## Table of band gap and ionisation energy for films that contain silicon

Here we list 11 films that contain silicon together with their band gap and ionisation energy. The values are results of HSE06@PBE calculations that we run in GPAW. We take the structures from an earlier relaxation with LDA.

| crystal | crystal structure | film | band gap (eV) | ionisation energy (eV) |
|---|---|---|---|---|
| SiGeSnN4(010) | P2_1/m | 4.7 Å | 1.1 | 6.518 |
| SiGeN2O(100) | P2_1 | 14.3 Å | 4.7 | 7.728 |
| ZnSiN2(11-20) | R3m | 9.1 Å | 2.6 | 6.299 |
| Si15As2N18(0001) | – | 7 Å, As at the surface | 2.0 | 5.851 |
| SiO2(001) | P4_12_12 | 5.2 Å | 5.3 | 8.981 |
| Si3N4(0001) | – | 7 Å, N at the surface | 3.3 | 6.615 |
| HfSiO4(010) | Cmmm | 9.7 Å | 3.1 | 8.049 |
| HfSiC2(11-20) | P3m1 | 5.0 Å | 1.2 | 3.984 |
| In2Si2O7(110) | C2/m | 15.4 Å | 4.4 | 8.653 |
| SiGe3(11-20) | R3m | 5.9 Å, H-capped | 2.1 | 4.984 |
| Si2N2O(010) | Cmc2_1 | 11.0 Å | 4.6 | 7.478 |

The table places SiO2(001) at one end of the band gap range, with 5.3 eV, and SiGeSnN4(010) at the other, with 1.1 eV. As a rule, where the ionisation energy is higher, the band gap is larger too. Compare SiGeSnN4(010) with SiGe3(11-20): SiGeSnN4(010) has the higher ionisation energy, 6.518 eV against 4.984 eV, while its band gap of 1.1 eV is smaller than the 2.1 eV of SiGe3(11-20).